**Point defects in crystals that contain oxygen: substitution energy, change in volume per atom and distance to the site's neighbours**

For 10 point defects in crystals that contain oxygen, the substitution energy, change in volume per atom and distance to the site's neighbours were calculated with MACE-MPA-0 in MACE 0.3.16 and are given below.

| crystal | crystal structure | defect | substitution energy (eV) | change in volume (%) | mean distance to neighbours (Å) |
|---|---|---|---|---|---|
| Al4Bi2O9 | Pbam | Ti-doped, cell of 30 atoms | -3.0 | -0.95 | 1.9306 |
| La2SeO2 | P-3m1 | S-doped, cell of 30 atoms | -0.2 | -0.75 | 3.0943 |
| SrLu2O4 | Cmcm | Ca-doped, cell of 28 atoms | -0.1 | -1.30 | 2.5319 |
| MgZnO2 | R-3m | In-doped, +1% biaxial strain in the (0001) plane, cell of 28 atoms | 1.1 | 1.93 | 2.2100 |
| Ta2O5 | Cmmm | Ti-doped, cell of 28 atoms | 1.1 | -0.57 | 2.0050 |
| ZrO2 | I4_1/amd | La-doped, cell of 54 atoms | 1.3 | 2.24 | 2.3464 |
| Zr3O | R-3c | N-doped, cell of 32 atoms | 2.2 | -0.31 | 2.2608 |
| AlGaIn2O6 | P-6m2 | Hg-doped, cell of 30 atoms | 4.2 | 1.49 | 2.3608 |
| Li3TaO4 | C2/c | S-doped, cell of 32 atoms | 4.2 | 6.25 | 2.3300 |
| MgZn2O3 | P-3m1 | Ag-doped, +3% biaxial strain in the (0001) plane, cell of 24 atoms | 5.9 | 1.61 | 2.3075 |

S-doped Li3TaO4 has the largest change in volume per atom in the table (6.25 %), and Ca-doped SrLu2O4 has the smallest change in volume per atom (-1.30 %). Across the table, substitution energy and change in volume per atom largely rise together. N-doped Zr3O has a higher substitution energy than In-doped MgZnO2, 2.2 eV against 1.1 eV, but a smaller change in volume per atom, -0.31 % against 1.93 %. This runs against the trend. The energies refer to neutral defects and to atoms taken from or given to the pure elements.